**Density and band gap of crystals of space group Cm: calculated values**

The table lists the density and band gap of 8 crystals of space group Cm, as calculated with PBEsol in the unnamed plane-wave code. Unlike the other columns, the mean atomic mass follows directly from the formula.

| crystal | density (g/cm³) | band gap (eV) | mean atomic mass (u) |
|---|---|---|---|
| Al3InAs4 | 4.28 | 1.19 | 62 |
| Ga6SbAs2P3 | 4.88 | 0.17 | 65 |
| Si2SnPbAs2P2 | 6.33 | 0.00 | 74 |
| AlGa3In2As6 | 5.18 | 0.15 | 76 |
| SnPBr | 4.61 | 0.31 | 77 |
| Co3PtRh2 | 12.81 | 0.00 | 96 |
| Ta2CN | 14.73 | 0.00 | 97 |
| Hf3Ta5C5 | 14.20 | 0.00 | 115 |

A tendency is seen for the density to fall as the band gap rises: a larger band gap mostly goes with a lower density. Measured band gaps are usually larger than those calculated with PBEsol.